# Sodium-doped crystals that contain fluorine: calculated change in volume per atom, gap between filled and empty levels and distance to the site's neighbours

For 6 sodium-doped crystals that contain fluorine, the change in volume per atom, gap between filled and empty levels and distance to the site's neighbours were calculated with VASP 6.6.1 at the PBEsol level. The results are given in the table.

| crystal | crystal structure | defect | change in volume (%) | gap between filled and empty levels (eV) | mean distance to neighbours (Å) |
|---|---|---|---|---|---|
| KLaF4 | Pmn2_1 | Na-doped, cell of 24 atoms | -2.65 | 6.6 | 2.370 |
| Rb2KAlF6 | Fm-3m | Na-doped, cell of 40 atoms | -2.75 | 6.6 | 2.418 |
| KZnF3 | cubic perovskite | Na-doped, cell of 40 atoms | -0.61 | 3.6 | 2.831 |
| Li2ZnCdF6 | R3 | Na-doped, cell of 40 atoms | 2.94 | 3.7 | 2.145 |
| Mg3CdF8 | Cmcm | Na-doped, cell of 24 atoms | 3.29 | 0.0 | 2.207 |
| SrF2 | fluorite | Na-doped, cell of 24 atoms | -0.52 | 0.0 | 2.525 |

Crystals with a larger gap between filled and empty levels tend to have a smaller change in volume per atom. Not every pair fits. For Na-doped Li2ZnCdF6 the gap between filled and empty levels is 3.7 eV and the change in volume per atom is 2.94 %. For Na-doped KZnF3 they are 3.6 eV and -0.61 %. The change in volume per atom of Na-doped Li2ZnCdF6 is larger, although its gap between filled and empty levels is larger.